The table covers 6 point defects in crystals that contain magnesium. Its columns give the defect formation energy and gap between filled and empty levels, as calculated with PBEsol in Quantum ESPRESSO 7.5.

```
crystal	crystal structure	defect	defect formation energy (eV)	gap between filled and empty levels (eV)
MgTiAlInN4	P3m1	N vacancy (next to 1 Al, 1 In and 3 Mg), cell of 31 atoms	1.7	0.00
Mg2SiSnN4	I-4	Mg vacancy (site 1 of 2), cell of 31 atoms	6.6	0.00
MgZnTe2	P3m1	Te-on-Zn antisite, cell of 36 atoms	2.3	0.75
Mg3ZnO4	R-3m	Mg-on-Zn antisite, cell of 32 atoms	-2.9	3.52
Mg3AsP	Pmm2	Mg vacancy (site 1 of 3), cell of 29 atoms	2.5	0.00
Mg3Zn2O5	R-3m	Mg-on-Zn antisite, cell of 40 atoms	-2.9	2.57
```

The defect formation energy and the gap between filled and empty levels tend to move in opposite directions. A higher defect formation energy usually goes with a smaller gap between filled and empty levels. Compare the Te-on-Zn antisite in MgZnTe2 and the N vacancy in MgTiAlInN4. The defect formation energy is 2.3 eV for the Te-on-Zn antisite in MgZnTe2 and 1.7 eV for the N vacancy in MgTiAlInN4. The gap between filled and empty levels is 0.75 eV for the Te-on-Zn antisite in MgZnTe2 and 0.00 eV for the N vacancy in MgTiAlInN4. So the Te-on-Zn antisite in MgZnTe2 has the higher defect formation energy but the larger gap between filled and empty levels. The mean gap between filled and empty levels is 2.28 eV for the 3 crystals that contain zinc. It is 0.00 eV for the rest.

All defects here are neutral, and their energies refer to atoms exchanged with the pure elements.